### Crystals of four elements: bulk modulus, transverse speed of sound, mean nearest-neighbour distance and Poisson's ratio

Shown below are 15 crystals of four elements with their bulk modulus, transverse speed of sound, mean nearest-neighbour distance and Poisson's ratio. All values were calculated with MACE-MPA-0 using MACE.

| crystal | structure | bulk modulus (GPa) | transverse speed of sound (km/s) | mean nearest-neighbour distance (Å) | Poisson's ratio |
|---|---|---|---|---|---|
| CoNiRu2Si8 | C2/m | 175.4 | 3.0 | 2.329 | 0.375 |
| Mn4AlGaC2 | P-6m2 | 123.3 | 3.6 | 2.120 | 0.223 |
| In2CdGeO6 | P-6m2 | 81.2 | 2.1 | 2.015 | 0.348 |
| HfZn4SnO8 | F-43m | 143.8 | 2.7 | 2.034 | 0.349 |
| Ru3OsGeSn3 | P1 | 152.9 | 2.5 | 2.581 | 0.290 |
| NbRuPb2O6 | P4/mbm | 157.1 | 2.4 | 2.117 | 0.355 |
| LuHf2NbO8 | Cmm2 | 188.9 | 3.3 | 2.047 | 0.296 |
| Fe3NiPt3Ir | P2/m | 224.8 | 2.6 | 2.627 | 0.306 |
| Ba2HfTaO6 | P4/mmm | 155.8 | 3.1 | 2.252 | 0.281 |
| Li2TaNbO6 | Pmm2 | 100.5 | 3.3 | 1.945 | 0.276 |
| Ti3NiPt2Ge3 | I-4m2 | 151.0 | 2.5 | 2.530 | 0.341 |
| ScInCu2S4 | P222_1 | 63.8 | 2.0 | 2.377 | 0.381 |
| YScInN3 | Imm2 | 171.8 | 4.1 | 2.309 | 0.244 |
| LuYSc2O6 | Pm | 147.2 | 3.3 | 2.101 | 0.320 |
| ScGaIn4N6 | C2/m | 167.1 | 3.4 | 2.275 | 0.283 |

Among these crystals, the transverse speed of sound is highest for YScInN3 and lowest for ScInCu2S4, at 4.1 km/s and 2.0 km/s respectively. On the whole, the crystals whose Poisson's ratio is higher are those whose transverse speed of sound is lower. The trend does not hold everywhere. Compared with Ru3OsGeSn3, CoNiRu2Si8 has a higher Poisson's ratio (0.375 against 0.290), but its transverse speed of sound is higher (3.0 km/s against 2.5 km/s).